Crystals of space group R3m: density, elastic constant C11 and Debye temperature

This screening covers 12 crystals of space group R3m. For each crystal, the density, elastic constant C11 and Debye temperature were computed at the PET-MAD-S 1.6 level using UPET 0.3.1.

```
crystal     density (g/cm³)  C11 (GPa)  elastic Debye temperature (K)
Si4GeC5                 3.8      464.1                          997.4
Sc3AlInN5               5.3      412.7                          758.0
Ge2SnN4                 6.9      407.9                          642.2
VMoC2                   5.8      264.8                          416.4
Ba2HF3                  4.6       89.8                          296.6
AlInAs2                 4.7      109.4                          287.8
Zn4CdSe2S3              4.7      101.8                          281.7
Ga3InSb2N2              6.0       89.0                          236.0
Al2In3Sb4P              4.9       81.0                          230.3
MgPbAsP                 5.0       78.7                          215.9
HgZnTe2                 6.8       67.3                          168.9
Hg2PBr                  7.1       66.5                          136.0
```

Of all crystals listed, Si4GeC5 has the highest elastic constant C11 (464.1 GPa). Hg2PBr has the lowest elastic constant C11 (66.5 GPa). The elastic constant C11 generally increases with the Debye temperature. This holds for most, though not necessarily all, of the crystals. The trend does not hold for Ba2HF3 and AlInAs2. Ba2HF3 has a higher Debye temperature than AlInAs2 (296.6 K and 287.8 K). Its elastic constant C11 of 89.8 GPa is still lower than the 109.4 GPa of AlInAs2. Calculations of this kind do not show whether all of these crystals can be made. Some of them exist only on paper.